**Results for point defects in crystals that contain arsenic: distance to the site's neighbours and change in volume per atom**

This section reports distance to the site's neighbours and change in volume per atom of 15 point defects in crystals that contain arsenic, computed with CHGNet 0.3.0 in the chgnet package.

```
crystal     crystal structure                                            defect  mean distance to neighbours (Å)  change in volume (%)
Al2GaAs3                 Imm2                        Be-doped, cell of 30 atoms                             2.27                  -2.1
Al3Sb2As                 P3m1                        Si-doped, cell of 36 atoms                             2.48                  -1.2
AlGa4As5                  R3m                        Fe-doped, cell of 30 atoms                             2.26                  -0.8
BaRh2As2               I4/mmm                                            25% Ru                             2.45                  -0.3
Al3BAs4                   R3m                        Ga-doped, cell of 32 atoms                             2.46                  -0.1
Al5Sb2As2P                 Cm                        Te-doped, cell of 30 atoms                             2.76                   0.2
Al2Ga2AsP3                 Cm                        Ge-doped, cell of 32 atoms                             2.47                   0.3
GaInAsN                  Pmm2   12.5% Si, −2% biaxial strain in the (100) plane                             2.43                   0.3
Al3As2P                  P3m1                                           3.7% Sn                             2.60                   0.9
Al3InAs4                  R3m                                          6.25% Sn                             2.77                   1.0
Al4SbAsP2                  Pm                                          12.5% Si                             2.49                   1.1
SrPdAs               P6_3/mmc                        Ag-doped, cell of 24 atoms                             2.60                   1.1
GaInAs2                 P-4m2                        Sn-doped, cell of 32 atoms                             2.68                   1.6
AlGa2As3               Cmc2_1                        Te-doped, cell of 24 atoms                             2.74                   1.9
Ga3As2P                  P3m1  25% Bi, +0.5% biaxial strain in the (0001) plane                             2.80                   5.4
```

Crystals with a larger distance to the site's neighbours tend to have a larger change in volume per atom as well, though not in every case. A counterexample is Te-doped Al5Sb2As2P against Al4SbAsP2 with 12.5% Si: its distance to the site's neighbours is larger (2.76 Å against 2.49 Å), but its change in volume per atom of 0.2 % is smaller than the 1.1 % of Al4SbAsP2 with 12.5% Si. The largest distance to the site's neighbours in the table belongs to Ga3As2P with 25% Bi (2.80 Å), the smallest to Fe-doped AlGa4As5 (2.26 Å).